The following table gives the calculated formation energy, maximum atomic spin moment, volume per atom and band gap on the k-point mesh of 13 crystals that contain manganese. The calculations were carried out with PBE+U in VASP. Gaps under 0.1 eV are given as zero.

<table>
<tr><th>crystal</th><th>formation energy (eV/atom)</th><th>max. spin moment of an atom (μB)</th><th>volume per atom (Å³)</th><th>gap on the k-point mesh (eV)</th></tr>
<tr><td>K3MnF6 (P-1)</td><td>-3.00</td><td>3.82</td><td>17.4</td><td>1.83</td></tr>
<tr><td>MnCoAg2O3 (P2_12_12_1)</td><td>-0.98</td><td>4.54</td><td>15.2</td><td>0.71</td></tr>
<tr><td>TaMnTlO4 (P4_322)</td><td>-2.29</td><td>4.63</td><td>14.8</td><td>1.79</td></tr>
<tr><td>Ba2MnWO6 (Fm-3m)</td><td>-2.79</td><td>4.60</td><td>14.4</td><td>2.86</td></tr>
<tr><td>La3ZrMn5O14 (P321)</td><td>-2.75</td><td>4.25</td><td>14.2</td><td>0.00</td></tr>
<tr><td>Na2Mn2Ge2O7 (P-31m)</td><td>-2.07</td><td>4.61</td><td>12.9</td><td>1.42</td></tr>
<tr><td>MnInCoO4 (C2/c)</td><td>-1.78</td><td>3.90</td><td>12.1</td><td>0.73</td></tr>
<tr><td>NaLiMn4O8 (Pmmn)</td><td>-1.99</td><td>3.88</td><td>12.1</td><td>0.43</td></tr>
<tr><td>MgMnGe2O6 (C2/c)</td><td>-2.33</td><td>4.62</td><td>11.8</td><td>1.52</td></tr>
<tr><td>Mn2Ir2O7 (Fd-3m)</td><td>-1.53</td><td>4.54</td><td>11.5</td><td>0.00</td></tr>
<tr><td>Zr3MnO4F6 (Fm-3m)</td><td>-3.71</td><td>4.71</td><td>11.4</td><td>3.36</td></tr>
<tr><td>MnB2O4F (P3_2)</td><td>-2.57</td><td>3.92</td><td>10.7</td><td>0.90</td></tr>
<tr><td>Mn3Ni4AgO12 (R-3)</td><td>-1.25</td><td>3.50</td><td>9.9</td><td>0.00</td></tr>
</table>

The formation energy ranges from -3.71 eV/atom for Zr3MnO4F6 to -0.98 eV/atom for MnCoAg2O3. Crystals with a larger band gap on the k-point mesh tend to have a lower formation energy. An exception is provided by Na2Mn2Ge2O7 and La3ZrMn5O14. The band gap on the k-point mesh is larger for Na2Mn2Ge2O7, at 1.42 eV compared with 0.00 eV, yet the formation energy of Na2Mn2Ge2O7 is higher, at -2.07 eV/atom compared with -2.75 eV/atom. Of the crystals listed, 3 contain fluorine. Their mean formation energy is -3.09 eV/atom, against -1.98 eV/atom for the others.